I calculated the formation energy, volume per atom and Fermi velocity of 8 crystals with the Heusler structure that contain tin with r2SCAN+rVV10, using VASP 6.6.1, and the table lists the results. The mean atomic mass in the table is not a result of the calculations. It follows directly from the formula.

| crystal | mean atomic mass (u) | formation energy (eV/atom) | volume per atom (Å³) | mean Fermi velocity (×10⁵ m/s) |
|---|---|---|---|---|
| CuAu2Sn | 144.05 | 0.0350 | 17.52 | 9.83 |
| LiPt2Sn | 128.95 | -0.6318 | 15.47 | 8.54 |
| CuAg2Sn | 99.50 | 0.1440 | 17.21 | 12.18 |
| CuPd2Sn | 98.77 | -0.4080 | 15.28 | 9.72 |
| LiAg2Sn | 85.35 | -0.2070 | 17.81 | 12.53 |
| LiPd2Sn | 84.62 | -0.6616 | 15.41 | 9.20 |
| Co2CuSn | 75.03 | 0.1883 | 12.57 | 3.17 |
| Ni2CuSn | 74.91 | -0.1330 | 12.86 | 6.53 |

On the whole, the volume per atom is larger where the Fermi velocity is higher. Compare CuPd2Sn and LiPt2Sn. Although the Fermi velocity of CuPd2Sn (9.72 ×10⁵ m/s) is higher than that of LiPt2Sn (8.54 ×10⁵ m/s), the volume per atom of CuPd2Sn (15.28 Å³) is smaller than that of LiPt2Sn (15.47 Å³). The Fermi velocity ranges from 3.17 ×10⁵ m/s for Co2CuSn to 12.53 ×10⁵ m/s for LiAg2Sn.